### Table of Fermi velocities, crystals that contain nitrogen

Calculated Fermi velocities for 13 crystals that contain nitrogen follow. Method: PBEsol, program: FLEUR MaX-R8.1. Geometry came from a prior r2SCAN relaxation. Atomic masses were taken from the formulas. They are not calculation output.

```
crystal  structure  mean atomic mass (u)  mean Fermi velocity (×10⁵ m/s)
WN        wurtzite                    99                             4.0
HfWN2        P-6m2                    98                             2.9
In2AsN         R3m                    80                             3.8
TaMoN2        Imm2                    76                             5.0
HfMoN2       P-6m2                    76                             2.7
HfNbN2        Pmm2                    75                             3.3
NbMoN2       P-3m1                    54                             6.0
ZrMoN2       P-6m2                    54                             2.5
YZrN2         R-3m                    52                             8.2
TiMoN2       P-3m1                    43                             3.5
TiVN2         R-3m                    32                             4.7
Ti2CN         Pmm2                    30                             2.3
TiAlN2        R-3m                    26                             5.0
```

Sorting by mean atomic mass gives no recognisable pattern in Fermi velocity.